## Table of volume per atom and minimum optical phonon frequency for crystals that contain caesium

Here we compare 10 crystals that contain caesium. For each one the table gives the volume per atom and minimum optical phonon frequency. The values come from LDA calculations in VASP.

```
crystal            structure  volume per atom (Å³)  min. optical phonon at Γ (cm⁻¹)
Cs2LiYF6               Fm-3m                15.599                               87
Cs2InBiF6              Fm-3m                21.031                              -81
CsKCdSe2               P-4m2                32.805                               58
Cs2Zn3N2O             P6/mmm                26.907                             -151
CsRe2P2               I4/mmm                21.450                               67
CsSnF3      cubic perovskite                19.868                             -169
Cs2TlNiF6              Fm-3m                16.500                               75
CsAsF6                   R-3                15.066                               86
CsYTe2                  R-3m                36.618                               58
Cs2CdSe2O6              R-3m                17.505                               69
```

As a rule, a larger volume per atom comes with a lower minimum optical phonon frequency. The rule is a tendency, not a law. An exception is CsKCdSe2 against CsSnF3. Its volume per atom is larger (32.805 Å³ against 19.868 Å³), yet its minimum optical phonon frequency is higher (58 cm⁻¹ against -169 cm⁻¹).

The 5 crystals that contain fluorine have a mean volume per atom of 17.613 Å³. The others have a mean of 27.057 Å³. CsAsF6 shows the smallest volume per atom, 15.066 Å³. CsYTe2 shows the largest, 36.618 Å³.

LDA usually gives volumes slightly smaller than measured ones. So its densities come out slightly too high. In this table, a negative frequency marks an imaginary phonon mode. Such a mode means the structure is not stable in this form. Calculations like these leave open whether each crystal can actually be made. A few may exist only on paper.